The table lists density of states near the Fermi level and net spin moment per atom for 14 crystals of three elements, calculated with LAK in VASP. The calculations used structures previously relaxed with PBEsol. Unlike the other quantities, the mean atomic mass requires no calculation beyond the formula.

| crystal | structure | DOS within 0.2 eV of the Fermi level (states/eV per atom) | net moment per atom (μB) | mean atomic mass (u) |
|---|---|---|---|---|
| MnCo3Pt2 | P4/mmm | 0.70 | 1.630 | 103.65 |
| DyFeNi4 | P-6m2 | 1.41 | 1.550 | 75.52 |
| MnRh2Ge | Heusler | 0.25 | 1.256 | 83.35 |
| MnNi6Pt | P4/mmm | 0.88 | 1.101 | 75.27 |
| VMnO4 | Cmmm | 0.25 | 0.667 | 28.31 |
| FeNi2Pt | Pmma | 0.48 | 1.331 | 92.08 |
| HfCrN2 | P-6m2 | 0.26 | 0.534 | 64.62 |
| FeRu2Sn | Heusler | 0.44 | 1.115 | 94.17 |
| FeCoPt | Imm2 | 0.68 | 1.795 | 103.29 |
| Li3VTe4 | Pm-3m | 0.87 | 0.564 | 72.77 |
| MnCo2Pd2 | R3m | 0.57 | 1.680 | 77.13 |
| CrGaP | P-62m | 0.51 | 0.565 | 50.90 |
| FeBiSe3 | R3m | 0.32 | 0.623 | 100.35 |
| Ca2CoAg | P4/mmm | 0.65 | 0.145 | 61.74 |

A larger net spin moment per atom mostly goes with a higher mean atomic mass in this set. An exception is DyFeNi4: its net spin moment per atom is larger than that of FeBiSe3 (1.550 μB against 0.623 μB), but its mean atomic mass is lower (75.52 u against 100.35 u). Splitting the table into the 4 crystals that contain platinum and the rest gives a mean net spin moment per atom of 1.464 μB for the first group and 0.870 μB for the second.